All values of distance to the site's neighbours, change in volume per atom and substitution energy in this table come from SevenNet-0 calculations performed with SevenNet on 10 silicon-doped crystals.

| crystal | crystal structure | defect | mean distance to neighbours (Å) | change in volume (%) | substitution energy (eV) |
|---|---|---|---|---|---|
| Al2GaInO6 | R3 | Si-doped, cell of 40 atoms | 1.8424 | −1.11 | −1.35 |
| Ge5Sn3 | R3 | Si-doped, cell of 32 atoms | 2.5146 | −0.55 | 0.17 |
| GaAs | Pa-3 | Si-doped, cell of 64 atoms | 2.4503 | −0.20 | 0.35 |
| AlIn | R-3m | Si-doped, cell of 32 atoms | 3.0001 | −2.02 | 0.38 |
| InCuSe2 | I-42d | Si-doped, cell of 32 atoms | 2.3710 | −2.07 | 0.91 |
| InP | rock salt | Si-doped, cell of 32 atoms | 2.7884 | 0.31 | 0.92 |
| SrHfSb2 | R-3m | Si-doped, cell of 28 atoms | 2.8798 | −1.71 | 0.93 |
| CdTe | wurtzite | Si-doped, cell of 36 atoms | 2.6106 | −0.77 | 2.32 |
| HfO2 | P2_1/c | Si-doped, cell of 24 atoms | 2.0669 | −1.59 | 4.32 |
| Sc2InN3 | I4/mmm | Si-doped, cell of 30 atoms | 2.5215 | 5.96 | 5.21 |

Here the change in volume per atom and the substitution energy appear to be largely unrelated. At the upper end of the range of change in volume per atom lies Si-doped Sc2InN3 with 5.96 %, and at the lower end Si-doped InCuSe2 with −2.07 %.

In these calculations the defects carry no charge, and the energies are referenced to the pure elements, with which atoms are exchanged.